### Films with (110) faces, calculated work function, density of states near the Fermi level and surface energy

The table lists the work function, density of states near the Fermi level and surface energy of 10 films with (110) faces, calculated with PBE in VASP.

<table>
<tr><th>crystal</th><th>crystal structure</th><th>film</th><th>work function (eV)</th><th>DOS within 0.2 eV of the Fermi level (states/eV per atom)</th><th>surface energy (J/m²)</th></tr>
<tr><td>Zr5CN4(110)</td><td>I4/mmm</td><td>6.9 Å</td><td>2.527</td><td>0.27</td><td>1.38</td></tr>
<tr><td>Co3Ir(110)</td><td>Cmc2_1</td><td>13.1 Å</td><td>4.775</td><td>1.19</td><td>2.67</td></tr>
<tr><td>LiAg2Ge(110)</td><td>Heusler</td><td>11.4 Å</td><td>4.196</td><td>0.22</td><td>0.65</td></tr>
<tr><td>Ti3Co2NiSi3(110)</td><td>Amm2</td><td>3.5 Å</td><td>3.838</td><td>0.84</td><td>2.32</td></tr>
<tr><td>IrRu(110)</td><td>P4/mmm</td><td>9.6 Å</td><td>5.218</td><td>1.33</td><td>3.09</td></tr>
<tr><td>In(110)</td><td>bcc</td><td>10.8 Å</td><td>3.724</td><td>0.49</td><td>0.29</td></tr>
<tr><td>MoSiGe(110)</td><td>I4mm</td><td>7.0 Å</td><td>4.214</td><td>0.74</td><td>1.87</td></tr>
<tr><td>NiAu(110)</td><td>P4/mmm</td><td>10.4 Å</td><td>5.103</td><td>1.40</td><td>1.31</td></tr>
<tr><td>Al2CuIr(110)</td><td>Cmme</td><td>4.3 Å</td><td>4.678</td><td>0.59</td><td>1.57</td></tr>
<tr><td>ScTaCo2(110)</td><td>P4/mmm</td><td>13.1 Å</td><td>3.908</td><td>0.81</td><td>1.67</td></tr>
</table>

Work function ranges from 2.527 eV for Zr5CN4(110) to 5.218 eV for IrRu(110). As a rule, a higher density of states near the Fermi level goes with a larger work function, though not in every case. Ti3Co2NiSi3(110) and Al2CuIr(110) do not fit. The density of states near the Fermi level is higher for Ti3Co2NiSi3(110) (0.84 states/eV per atom against 0.59 states/eV per atom), while the work function of Ti3Co2NiSi3(110) is smaller (3.838 eV against 4.678 eV). Likewise, In(110) and LiAg2Ge(110) do not follow the trend. Of the two, In(110) has the higher density of states near the Fermi level (0.49 states/eV per atom against 0.22 states/eV per atom), while its work function, 3.724 eV, is smaller than the 4.196 eV of LiAg2Ge(110). The 3 crystals that contain iridium have a mean work function of 4.890 eV, the others one of 3.930 eV.